For 11 crystals of space group P3m1 that contain selenium, the lattice parameter a, maximum atomic spin moment and density were calculated with PBE, using VASP, and are given in the following table.

```
crystal       a (Å)  max. spin moment of an atom (μB)  density (g/cm³)
Mn2BeSeS2    3.7980                             4.279              3.6
Mn3CdSe4     4.2602                             4.390              4.6
MnZnSe2      4.1170                             4.347              4.7
MnCdSe2      4.2953                             4.338              4.9
Mn5PbTe5Se   4.4659                             4.341              5.0
FeCuSe2      3.9059                             3.169              5.3
CoCuSe2      3.7992                             1.164              5.8
MnHgSe2      4.3136                             4.299              6.1
Mn2Cd2Te3Se  4.1563                             4.247              6.5
CoNiSeS      3.5166                             0.507              6.8
Mn2Hg2Te3Se  3.6813                             3.113              7.0
```

The maximum atomic spin moment ranges from 0.507 μB for CoNiSeS to 4.390 μB for Mn3CdSe4. Crystals with a larger lattice parameter a tend to have a larger maximum atomic spin moment as well.

A counterexample is provided by MnHgSe2 and MnZnSe2. The lattice parameter a is 4.3136 Å for MnHgSe2 and 4.1170 Å for MnZnSe2, so that of MnHgSe2 is larger. The maximum atomic spin moment is 4.299 μB for MnHgSe2 and 4.347 μB for MnZnSe2, so that of MnHgSe2 is smaller. The tendency is also violated by Mn5PbTe5Se relative to Mn3CdSe4. With 4.4659 Å, the lattice parameter a of Mn5PbTe5Se is larger than the 4.2602 Å of Mn3CdSe4, whereas the maximum atomic spin moment of Mn5PbTe5Se is smaller, at 4.341 μB against 4.390 μB. The 8 crystals that contain manganese have a mean maximum atomic spin moment of 4.169 μB. For the remaining crystals the mean is 1.613 μB. The maximum atomic spin moment decreases throughout the series MnZnSe2 4.347 μB, MnCdSe2 4.338 μB, MnHgSe2 4.299 μB, whose members differ only by one element descending its group. The lattice parameter a hardly distinguishes Mn2BeSeS2 from CoCuSe2 (3.7980 Å against 3.7992 Å). The maximum atomic spin moment, however, is 4.279 μB for Mn2BeSeS2 and 1.164 μB for CoCuSe2.